The table lists the elastic constant C33, elastic constant C13 and elastic constant C12 of 9 crystals that contain zinc. We calculate all values with MACE-MPA-0 in MACE 0.3.16.

```
crystal	structure	C33 (GPa)	C13 (GPa)	C12 (GPa)
ZnNiPd2	P4/mmm	175.33	141.71	62.7
ZnCu2SnO4	I-4	129.74	97.48	98.8
HfZnCu2Se4	I-4	70.52	49.05	49.0
MgZnHgS3	P3m1	100.63	38.46	40.2
Mg2Zn3CdSe6	P3m1	91.95	30.35	39.0
ZnSnAsP	R3m	66.64	23.21	47.9
Li4ZnIn2Co	R3m	106.83	15.82	25.4
ZnPbAsP	P3m1	22.93	13.41	37.8
ZnGeSe3	R-3	19.42	8.47	49.0
```

- Crystals with a higher elastic constant C13 tend to have a higher elastic constant C33 as well.
- The trend breaks for HfZnCu2Se4 and Li4ZnIn2Co. Although the elastic constant C13 of HfZnCu2Se4 is higher (49.05 GPa, compared with 15.82 GPa for Li4ZnIn2Co), the elastic constant C33 of HfZnCu2Se4 is lower (70.52 GPa, compared with 106.83 GPa).
- Of all the crystals here, ZnNiPd2 shows the highest elastic constant C13, at 141.71 GPa, while ZnGeSe3 shows the lowest elastic constant C13, at 8.47 GPa.

These calculations cannot tell whether every crystal here can actually be made. Some exist only on paper.